# Films with (001) faces that contain oxygen: surface energy and mean nearest-neighbour distance

For 8 films with (001) faces that contain oxygen, we calculated the surface energy and mean nearest-neighbour distance with PET-OMat-S+D3(BJ) as implemented in UPET 0.3.1.

| crystal | crystal structure | film | surface energy (J/m²) | mean nearest-neighbour distance (Å) |
|---|---|---|---|---|
| CaSnO3(001) | Pnma | 11.2 Å | 1.5 | 2.112 |
| ZrHfO4(001) | P2/c | 10.6 Å | 1.4 | 2.062 |
| TiO2(001) | I4_1/amd | 9.6 Å | 1.3 | 1.941 |
| ZrTiO4(001) | P2/c | 5.2 Å | 1.2 | 1.908 |
| MgTi2O5(001) | Cmcm | 10.1 Å | 1.4 | 1.849 |
| ZrGeO4(001) | I4_1/a | 10.5 Å | 1.2 | 1.845 |
| Zn2CuAs2O8(001) | P-1 | 18.8 Å | 0.5 | 1.773 |
| Ag2CO3(001) | P2_1/m | 4.9 Å | 0.6 | 1.560 |

The surface energy is highest for CaSnO3(001) and lowest for Zn2CuAs2O8(001). In most cases, the crystals with the larger mean nearest-neighbour distance also have the higher surface energy. The tendency does not hold for TiO2(001) and MgTi2O5(001). Although TiO2(001) has a larger mean nearest-neighbour distance, 1.941 Å compared with 1.849 Å, its surface energy of 1.3 J/m² is lower than the 1.4 J/m² of MgTi2O5(001).